The formation energy, mean nearest-neighbour distance and density below are computed values. We got them with PBE+D3(BJ) in the unnamed code, for 9 crystals that contain molybdenum. The mean atomic mass is just the formula, worked out. No calculation needed.

| crystal | structure | formation energy (eV/atom) | mean atomic mass (u) | mean nearest-neighbour distance (Å) | density (g/cm³) |
|---|---|---|---|---|---|
| W2Mo2Te7Se | Pm | -0.2090 | 127.65 | 2.69 | 8.8 |
| Re2Mo2Se3S5 | Cm | -0.5990 | 80.13 | 2.42 | 7.4 |
| Mo3Se5S | Cm | -0.7343 | 79.42 | 2.48 | 6.8 |
| ReMo3S8 | Pmm2 | -0.8674 | 60.88 | 2.39 | 5.9 |
| TiReMo2S8 | Pmm2 | -0.9289 | 56.87 | 2.39 | 5.5 |
| W2Mo2SeS7 | Pm | -0.9421 | 71.91 | 2.41 | 6.8 |
| TiMoSe2S2 | P-6m2 | -0.9537 | 60.98 | 2.47 | 5.3 |
| Mo2S3O3 | Cmm2 | -0.9886 | 42.01 | 1.98 | 3.2 |
| VWMo2S3O5 | Cm | -1.5309 | 50.24 | 2.09 | 6.1 |

Now compare the density with the mean atomic mass. A higher density mostly comes with a higher mean atomic mass. Here's an exception. The density of VWMo2S3O5, 6.1 g/cm³, is higher than the 5.3 g/cm³ of TiMoSe2S2. Even so, the mean atomic mass of VWMo2S3O5 is lower: 50.24 u, where TiMoSe2S2 has 60.98 u. Density is mean atomic mass divided by volume per atom. TiMoSe2S2 has the heavier atoms. But its atoms take 19.0 Å³ each, and those of VWMo2S3O5 take 13.8 Å³. The extra room more than makes up for the mass. That is why TiMoSe2S2 is less dense. Which crystal has the highest density? That's W2Mo2Te7Se, at 8.8 g/cm³. The lowest belongs to Mo2S3O3, at 3.2 g/cm³.